**Data brief: formation energy, density, volume per atom and density of states near the Fermi level of crystals of three elements**

The table lists the formation energy, density, volume per atom and density of states near the Fermi level of 9 crystals of three elements, calculated with AM05 in VASP.

| crystal | structure | formation energy (eV/atom) | density (g/cm³) | volume per atom (Å³) | DOS within 0.2 eV of the Fermi level (states/eV per atom) |
|---|---|---|---|---|---|
| Mn2Ni5Pt | P4/mmm | −0.13 | 10.88 | 11.41 | 1.11 |
| AlCuIr | P3m1 | −0.20 | 11.71 | 13.37 | 0.44 |
| Y3Zn2Cu | P4/mmm | −0.29 | 5.98 | 21.32 | 0.99 |
| BaMgGa3 | I-4m2 | −0.40 | 5.33 | 23.08 | 0.35 |
| NbAlRu2 | P4/mmm | −0.57 | 9.34 | 14.31 | 0.31 |
| TaAlRu2 | P4/mmm | −0.64 | 11.89 | 14.31 | 0.21 |
| Hf2AlC | R-3m | −0.69 | 10.15 | 16.20 | 0.28 |
| LaGaGe | I4_1md | −0.79 | 6.91 | 22.54 | 0.33 |
| LaIrGe | I4_1md | −0.80 | 10.11 | 22.11 | 0.54 |

Values of density range from 5.33 g/cm³ for BaMgGa3 to 11.89 g/cm³ for TaAlRu2. Where the density is higher, the volume per atom is mostly smaller. TaAlRu2 and Mn2Ni5Pt run against this: TaAlRu2 has the higher density (11.89 g/cm³ against 10.88 g/cm³), yet its volume per atom is larger, 14.31 Å³ against 11.41 Å³. Although TaAlRu2 has the larger volume per atom, its mean atomic mass of 102.5 u, against 74.8 u for Mn2Ni5Pt, makes it the denser. Since density is mean atomic mass divided by volume per atom, that is the whole reason. The density is almost equal for Hf2AlC and LaIrGe, at 10.15 g/cm³ and 10.11 g/cm³, yet their volume per atom differs clearly, 16.20 Å³ against 22.11 Å³. The mean density is 10.77 g/cm³ over the 4 crystals that contain aluminium and 7.84 g/cm³ over the remainder.